## Calculated surface energy and mean nearest-neighbour distance for films that contain molybdenum

Below are 11 films that contain molybdenum with their surface energy and mean nearest-neighbour distance. All values were calculated with PBE using GPAW.

| crystal | crystal structure | film | surface energy (J/m²) | mean nearest-neighbour distance (Å) |
|---|---|---|---|---|
| W2Mo3(100) | C2/m | 19.4 Å | 3.012 | 2.668 |
| W2Mo(110) | C2/m | 9.0 Å | 3.582 | 2.643 |
| TaWMo(11-20) | P3m1 | 4.5 Å | 2.849 | 2.593 |
| MoGe2(010) | Pnma | 6.9 Å | 1.723 | 2.575 |
| WMoSi4(100) | C2/m | 7.9 Å | 2.347 | 2.551 |
| MoGe(001) | P2_13 | 10.0 Å | 1.688 | 2.535 |
| WMo3(0001) | R-3m | 3.7 Å | 3.121 | 2.466 |
| Mo2AsP(010) | Pmc2_1 | 19.2 Å | 2.181 | 2.458 |
| CoMoSi(110) | half-Heusler | 7.8 Å | 1.851 | 2.326 |
| NbWMoC3(010) | Amm2 | 4.4 Å | 3.132 | 2.092 |
| WMoC2(100) | Imm2 | 4.4 Å | 3.585 | 2.083 |

Of all the entries, WMoC2(100) has the highest surface energy, at 3.585 J/m². The lowest surface energy, 1.688 J/m², is found for MoGe(001). No clear link between the surface energy and the mean nearest-neighbour distance appears in these data. W2Mo(110) (3.582 J/m²) and WMoC2(100) (3.585 J/m²) differ little in surface energy. Their mean nearest-neighbour distance, however, is 2.643 Å and 2.083 Å respectively. Crystals that contain tungsten (7 in the table) average 3.090 J/m² in surface energy, and the rest 1.861 J/m².